This table covers 11 films that contain silicon. Listed are ionisation energy and electron affinity, calculated at the PBEsol level with Quantum ESPRESSO.

| crystal | crystal structure | film | ionisation energy (eV) | electron affinity (eV) |
|---|---|---|---|---|
| SnSiO4(010) | Pc | 5.3 Å | 8.3 | 5.543 |
| Si2GeC(100) | Pmn2_1 | 8.2 Å | 4.9 | 4.646 |
| SiO2(001) | P4_12_12 | 10.6 Å | 8.1 | 4.354 |
| NbSiC2(11-20) | R3m | 6.4 Å | 4.2 | 4.109 |
| Ti2Ni2SiGe(110) | – | 8 Å, Si at the surface | 4.1 | 4.044 |
| Si7Sn(010) | Cmm2 | 9.5 Å, H-capped | 4.4 | 3.895 |
| Zn2SiO4(010) | Pbam | 14.1 Å | 5.7 | 3.709 |
| ZnSiN2(100) | Pna2_1 | 13.1 Å | 5.6 | 3.507 |
| SiSn3(11-20) | P3m1 | 6.6 Å, H-capped | 5.0 | 3.360 |
| Zr3Si3H2N6F4(010) | – | 7 Å, H at the surface | 5.6 | 3.134 |
| LiSiNO(100) | Pca2_1 | 10.4 Å | 6.0 | 2.432 |

No clear link between ionisation energy and electron affinity appears in these data. The 3 entries that contain nitrogen have an average electron affinity of 3.024 eV, compared with 4.207 eV for all other entries.